## Calculated formation energy, mean nearest-neighbour distance and minimum direct gap of crystals of three elements

This table contains formation energy, mean nearest-neighbour distance and minimum direct gap of 12 crystals of three elements. The values come from PBEsol calculations run in Quantum ESPRESSO 7.5. Unlike the other columns, the mean atomic mass does not come from the calculations but from the formula.

| crystal | structure | formation energy (eV/atom) | mean atomic mass (u) | mean nearest-neighbour distance (Å) | minimum direct gap (eV) |
|---|---|---|---|---|---|
| InB2N3 | P3m1 | -0.24 | 29.74 | 1.6156 | 0.51 |
| AlGa2P3 | P6_3mc | -0.46 | 43.23 | 2.3572 | 1.54 |
| PtSi3P2 | P1 | -0.46 | 56.88 | 2.2868 | 1.17 |
| NaCu7O4 | C2/m | -0.51 | 44.32 | 1.8491 | 0.92 |
| Mg3Hg2S5 | I-4m2 | -0.92 | 63.44 | 2.4763 | 0.95 |
| NaCuO2 | Cmcm | -1.03 | 29.63 | 1.9495 | 0.93 |
| ZnBe2Cl6 | C222 | -1.27 | 32.90 | 2.0464 | 4.80 |
| MgZnO2 | I4_1/amd | -2.08 | 30.42 | 2.1016 | 3.15 |
| AlBiO3 | R3c | -2.17 | 56.79 | 1.9770 | 2.90 |
| ZrSnO3 | cubic perovskite | -2.39 | 51.59 | 2.2348 | 1.70 |
| LiVO3 | C2/c | -2.40 | 21.18 | 1.7384 | 3.18 |
| LiNbF6 | R-3 | -3.21 | 26.73 | 1.9167 | 5.44 |

Crystals with a larger mean nearest-neighbour distance tend to have a higher mean atomic mass as well. AlGa2P3 and AlBiO3 do not follow this tendency. AlGa2P3 has the larger mean nearest-neighbour distance (2.3572 Å against 1.9770 Å), but its mean atomic mass is lower (43.23 u against 56.79 u).

The comparison of MgZnO2 with NaCu7O4 runs against the tendency too: mean nearest-neighbour distance is 2.1016 Å for MgZnO2 and 1.8491 Å for NaCu7O4, so MgZnO2 has the larger mean nearest-neighbour distance, but mean atomic mass is 30.42 u for MgZnO2 and 44.32 u for NaCu7O4, which makes it lower for MgZnO2. The mean nearest-neighbour distance of NaCuO2 (1.9495 Å) is close to that of AlBiO3 (1.9770 Å), while their mean atomic masses are 29.63 u and 56.79 u. The largest mean nearest-neighbour distance in the table belongs to Mg3Hg2S5 (2.4763 Å), the smallest to InB2N3 (1.6156 Å).